Calculations with LAK in VASP 6.6.1 give the effective hole mass and band gap for the 9 crystals that contain silver in the table below. The crystal structures used here had been relaxed beforehand with r2SCAN.

| crystal | hole mass (mₑ) | band gap (eV) |
|---|---|---|
| Li2AgSbBr6 (Fm-3m) | 0.324 | 1.2 |
| SrAgSCl (P4/nmm) | 1.149 | 2.0 |
| TaAgO3 (R-3c) | 1.856 | 2.5 |
| Li3AgSe2 (R-3m) | 0.629 | 2.2 |
| SrAgSF (P4/nmm) | 0.991 | 2.0 |
| AgSbSeS (R3m) | 0.181 | 0.9 |
| AgHgAsS3 (Cc) | 1.054 | 1.7 |
| In2CoAg3O6 (C2/m) | 0.987 | 1.4 |
| Cs2AgSbBr6 (Fm-3m) | 0.364 | 1.3 |

- As a rule of thumb, a larger band gap goes with a larger effective hole mass in this table, with some exceptions.
- One exception: Li3AgSe2 has a larger band gap than AgHgAsS3 (2.2 eV against 1.7 eV), while its effective hole mass is smaller (0.629 mₑ against 1.054 mₑ).
- The effective hole mass is largest for TaAgO3, at 1.856 mₑ, and smallest for AgSbSeS, at 0.181 mₑ.